# Defect formation energy and maximum shift of a host atom across point defects in crystals that contain selenium

Below are defect formation energy and maximum shift of a host atom of 9 point defects in crystals that contain selenium. None of the values is measured. They were computed in SevenNet with SevenNet-l3i5.

```
crystal,crystal structure,defect,defect formation energy (eV),max. shift of a host atom (Å)
Mg2Zn4Te3Se3,P3m1,"Mg interstitial, cell of 37 atoms",0.71,2.67
NaSbTeSe,R3m,"Sb-on-Na antisite, cell of 28 atoms",1.77,0.19
MgZnTeSe,P3m1,"Te vacancy, cell of 35 atoms",2.41,0.59
Zn5TeSeS3,R3m,"Se-on-S antisite (site 3 of 3), cell of 30 atoms",0.11,0.17
Sb4Te3Se3,C2/m,"Se-on-Te antisite (6-fold site), cell of 30 atoms",-0.29,0.13
Be4CdSe2S3,R3m,"O interstitial, cell of 41 atoms",-0.44,0.59
GeSb2Te2Se2,R-3m,"Se-on-Te antisite, cell of 28 atoms",-0.12,0.42
Pt2TeSe3,–,"Se vacancy (site 1 of 3), sheet, cell of 23 atoms",1.39,0.09
Zn2SeS,P-4m2,"Cu interstitial, cell of 33 atoms",1.22,0.08
```

No clear trend links the maximum shift of a host atom to the defect formation energy here. At the top of the defect formation energy range is the Te vacancy in MgZnTeSe, with 2.41 eV. At the bottom is the O interstitial in Be4CdSe2S3, with -0.44 eV. Defects are treated as neutral. The reference for exchanged atoms is the pure elements.